# Electron affinity and band gap for a set of films that contain bromine

The table below lists the electron affinity and band gap of 8 films that contain bromine, all calculated at the LDA level with VASP. The calculations start from structures that had been relaxed with PBE.

```
crystal          crystal structure                     film  electron affinity (eV)  band gap (eV)
BiSb2I2Br(100)                P2_1                    8.7 Å                   4.475          1.144
Rb2SnBr6(111)                Fm-3m                   19.1 Å                   5.295          1.272
CdBiS2Br(110)                 C2/m                    7.8 Å                   4.525          1.868
Ca3Sn2Br10(001)                  –  11 Å, Sn at the surface                   3.639          2.801
Ca3Pb2Br10(001)                  –  11 Å, Pb at the surface                   3.467          2.912
Sr2Ca3Br10(001)                  –  11 Å, Sr at the surface                   2.309          3.896
CaBr2(001)                       –  11 Å, Ca at the surface                   2.574          3.995
CsAlBr4(001)                  Pnma                   10.3 Å                   3.098          4.055
```

No crystal in the table exceeds CsAlBr4(001) in band gap (4.055 eV), and none falls below BiSb2I2Br(100) (1.144 eV). On the whole, crystals with a larger band gap have a smaller electron affinity, though the tendency is not without exceptions. Compare CsAlBr4(001) with Sr2Ca3Br10(001). With 4.055 eV against 3.896 eV, CsAlBr4(001) has a larger band gap, yet its electron affinity of 3.098 eV is larger than the 2.309 eV of Sr2Ca3Br10(001). A mean band gap of 3.401 eV is found for the 4 crystals that contain calcium, and one of 2.085 eV for the remaining crystals.